Below are 10 crystals of space group P3m1 with their effective electron mass, mean nearest-neighbour distance and effective hole mass, each calculated with MS2 using VASP.

| crystal | electron mass (mₑ) | mean nearest-neighbour distance (Å) | hole mass (mₑ) |
|---|---|---|---|
| SiSn3O8 | 0.371 | 1.78 | 3.1 |
| Si3SnO8 | 0.806 | 1.63 | 2.2 |
| ScAlP2 | 0.818 | 2.42 | 1.9 |
| YAlO3 | 0.384 | 1.96 | 1.3 |
| Lu2YSc3O9 | 1.382 | 2.17 | 1.0 |
| AlBP2 | 0.301 | 2.08 | 0.4 |
| AlInP2 | 0.373 | 2.41 | 0.3 |
| Mg2HgPbSe4 | 0.146 | 2.63 | 0.3 |
| Al2BSb2As | 0.174 | 2.37 | 0.2 |
| Cd4Te2SeS | 0.092 | 2.66 | 0.2 |

In this table, Cd4Te2SeS has the largest mean nearest-neighbour distance, at 2.66 Å, and Si3SnO8 the smallest, at 1.63 Å. The effective hole mass and the mean nearest-neighbour distance tend to move in opposite directions, so a larger effective hole mass usually comes with a smaller mean nearest-neighbour distance. One exception is ScAlP2, with an effective hole mass of 1.9 mₑ and a mean nearest-neighbour distance of 2.42 Å, compared with AlBP2, with an effective hole mass of 0.4 mₑ and a mean nearest-neighbour distance of 2.08 Å. Its effective hole mass is larger, but its mean nearest-neighbour distance is larger.